The densities of states near the Fermi level listed here for 12 crystals of space group R-3m are calculated values (r2SCAN, the unnamed code). Structures were relaxed beforehand with PBEsol. Mean atomic masses come from the chemical formulas, not from the calculations.

| crystal | mean atomic mass (u) | DOS within 0.2 eV of the Fermi level (states/eV per atom) |
|---|---|---|
| Ti5Al2C3 | 32.9 | 0.308 |
| ZrNiSi4 | 43.7 | 0.253 |
| NiPdSi4 | 46.2 | 0.313 |
| Nb4VC5 | 48.3 | 0.406 |
| Zn2SeS | 60.4 | 0.122 |
| TaNb3C4 | 63.5 | 0.343 |
| Ni6Pt | 78.2 | 1.096 |
| CoRu | 80.0 | 1.248 |
| Ba2N | 96.2 | 0.566 |
| RhMo | 99.4 | 0.848 |
| Pd4Pt | 124.2 | 1.855 |
| RuW | 142.5 | 0.866 |

On the whole, the mean atomic mass is higher for crystals whose density of states near the Fermi level is higher. The tendency fails for Ti5Al2C3 compared with Zn2SeS. Its density of states near the Fermi level is higher (0.308 states/eV per atom against 0.122 states/eV per atom), but its mean atomic mass is lower (32.9 u against 60.4 u).